For 8 single layers we ran LAK calculations in VASP 6.6.1. The table shows the resulting mean nearest-neighbour distance, electron affinity and ionisation energy.

| crystal | mean nearest-neighbour distance (Å) | electron affinity (eV) | ionisation energy (eV) |
|---|---|---|---|
| SrBiO2F | 2.279 | 2.90 | 4.8 |
| SrBiS2F | 2.576 | 4.03 | 5.4 |
| B2SbN | 1.661 | 4.24 | 4.6 |
| SrBiSe2F | 2.669 | 4.29 | 5.5 |
| LiBrO4 | 1.695 | 4.49 | 8.8 |
| SrBiTe2F | 2.820 | 4.59 | 5.4 |
| Sc2Ge2S5 | 2.633 | 4.78 | 6.4 |
| CoBr2 | 2.625 | 5.09 | 6.9 |

The highest ionisation energy in the table belongs to LiBrO4 (8.8 eV). The lowest ionisation energy belongs to B2SbN (4.6 eV). Crystals with a larger electron affinity tend to have a higher ionisation energy as well, though not in every case. Compare Sc2Ge2S5 with LiBrO4: Sc2Ge2S5 has a larger electron affinity (4.78 eV versus 4.49 eV), and still its ionisation energy of 6.4 eV is lower than the 8.8 eV of LiBrO4.